## Calculated lattice parameter a and Fermi velocity for crystals with the Heusler structure

The table below lists lattice parameter a and Fermi velocity for 15 crystals with the Heusler structure. These are calculated values, obtained with r2SCAN using GPAW 26.7.0. The mean atomic mass is listed for reference. It is fixed by the formula rather than computed.

```json
[
  {"crystal": "MnInCu2", "mean atomic mass (u)": 74, "a (Å)": 6.1773, "mean Fermi velocity (×10⁵ m/s)": 8.434},
  {"crystal": "LiZn2Ir", "mean atomic mass (u)": 82, "a (Å)": 5.9796, "mean Fermi velocity (×10⁵ m/s)": 9.485},
  {"crystal": "LiAl2Pt", "mean atomic mass (u)": 64, "a (Å)": 6.0603, "mean Fermi velocity (×10⁵ m/s)": 10.504},
  {"crystal": "TiCo2Sn", "mean atomic mass (u)": 71, "a (Å)": 6.0594, "mean Fermi velocity (×10⁵ m/s)": 4.531},
  {"crystal": "LiNi2Si", "mean atomic mass (u)": 38, "a (Å)": 5.5043, "mean Fermi velocity (×10⁵ m/s)": 5.146},
  {"crystal": "LiAl2Ni", "mean atomic mass (u)": 30, "a (Å)": 5.8474, "mean Fermi velocity (×10⁵ m/s)": 9.644},
  {"crystal": "MnCo2Sn", "mean atomic mass (u)": 73, "a (Å)": 5.9589, "mean Fermi velocity (×10⁵ m/s)": 4.857},
  {"crystal": "LiSc2Rh", "mean atomic mass (u)": 50, "a (Å)": 6.5567, "mean Fermi velocity (×10⁵ m/s)": 4.110},
  {"crystal": "LuInAu2", "mean atomic mass (u)": 171, "a (Å)": 6.8669, "mean Fermi velocity (×10⁵ m/s)": 9.428},
  {"crystal": "Ca2LiGa", "mean atomic mass (u)": 39, "a (Å)": 7.4924, "mean Fermi velocity (×10⁵ m/s)": 3.561},
  {"crystal": "LiGaPd2", "mean atomic mass (u)": 72, "a (Å)": 6.0094, "mean Fermi velocity (×10⁵ m/s)": 6.703},
  {"crystal": "MgIr2Si", "mean atomic mass (u)": 109, "a (Å)": 5.9884, "mean Fermi velocity (×10⁵ m/s)": 3.634},
  {"crystal": "LiInAg2", "mean atomic mass (u)": 84, "a (Å)": 6.5728, "mean Fermi velocity (×10⁵ m/s)": 13.051},
  {"crystal": "Li2MgPb", "mean atomic mass (u)": 61, "a (Å)": 6.7790, "mean Fermi velocity (×10⁵ m/s)": 8.776},
  {"crystal": "LiAl2Pd", "mean atomic mass (u)": 42, "a (Å)": 6.0726, "mean Fermi velocity (×10⁵ m/s)": 11.230}
]
```

Of all the entries, LiInAg2 comes out with the highest Fermi velocity (13.051 ×10⁵ m/s) and Ca2LiGa with the lowest (3.561 ×10⁵ m/s). Comparing the mean atomic mass with the Fermi velocity across the table, no obvious trend shows up.